Computed values of bulk modulus, elastic constant C13 and elastic constant C33 in crystals that contain gallium

Each row of the table is one of 11 crystals that contain gallium. The columns hold bulk modulus, elastic constant C13 and elastic constant C33. These were obtained from calculations with PET-OMAD-S in UPET 0.3.1.

\begin{tabular}{lrrrr}
\hline
crystal & structure & bulk modulus (GPa) & C13 (GPa) & C33 (GPa) \\
\hline
SrGa2Ir3 & P6/mmm & 164 & 128.39 & 294.4 \\
Al2GaN3 & P-3m1 & 265 & 96.00 & 617.5 \\
YSc2Ga2N5 & R3m & 194 & 93.89 & 377.5 \\
MgGa3Pt & I4mm & 82 & 50.01 & 200.8 \\
AlGa4P4N & R3m & 91 & 49.46 & 191.6 \\
Ga4InAs2P3 & R3m & 69 & 36.19 & 137.7 \\
Li2AlGaSe4 & I-4 & 38 & 32.78 & 52.4 \\
Ga7Sb6As & R3m & 50 & 26.23 & 98.6 \\
La6MgGa & P4/mmm & 35 & 25.63 & 50.1 \\
Ga2InSb3 & P3m1 & 45 & 24.15 & 88.4 \\
GaPO4 & I-4 & 25 & 20.41 & 55.0 \\
\hline
\end{tabular}

The bulk modulus is highest for Al2GaN3 (265 GPa) and lowest for GaPO4 (25 GPa). Crystals with a higher elastic constant C33 mostly have a higher bulk modulus as well. MgGa3Pt and AlGa4P4N are an example of an exception. Although the elastic constant C33 of MgGa3Pt is higher, at 200.8 GPa against 191.6 GPa, its bulk modulus is lower, at 82 GPa against 91 GPa. The results say nothing about whether every crystal can be made. Some of these crystals exist only on paper.